Crystals that contain sulfur: calculated density and effective hole mass

The table below lists the density and effective hole mass of 16 crystals that contain sulfur, calculated with PBEsol in VASP 6.6.1.

```
crystal,structure,density (g/cm³),hole mass (mₑ)
Mg3CdHgSe4S,Pm,4.6,0.26
Zn6TeSe4S,P3m1,5.3,0.25
Ca2TeS,P4/mmm,3.7,0.33
AgGaS2,I-42d,4.8,0.35
Ge3TeSeS,Cm,5.6,0.09
Zn2Cd2Se3S,Fmm2,5.3,0.20
ScCuSeS,Pmm2,4.2,1.04
AlInS3,R3c,4.1,0.65
Pb3Te2S,P-3m1,8.2,0.10
CaLa3As3S,P-6m2,4.6,0.32
CsYS2,R-3m,4.2,0.55
Mg3Zn2Se2S3,R3m,3.4,0.43
Mg2GaCuS4,I-42m,3.2,0.78
Mg3Hg3Se2S4,Cm,6.4,0.48
Mg7SeS6,Imm2,2.3,0.80
LiZnInS2,I-4m2,4.3,0.49
```

As a rule, though not in every case, the density is lower where the effective hole mass is larger. The tendency does not hold for Mg3Hg3Se2S4 and Mg3CdHgSe4S. The effective hole mass is 0.48 mₑ for Mg3Hg3Se2S4 and 0.26 mₑ for Mg3CdHgSe4S, while the density is 6.4 g/cm³ and 4.6 g/cm³ respectively, so the density of Mg3Hg3Se2S4 is higher. For the 4 entries that contain tellurium, the mean density comes to 5.7 g/cm³. For all other entries it is 4.3 g/cm³.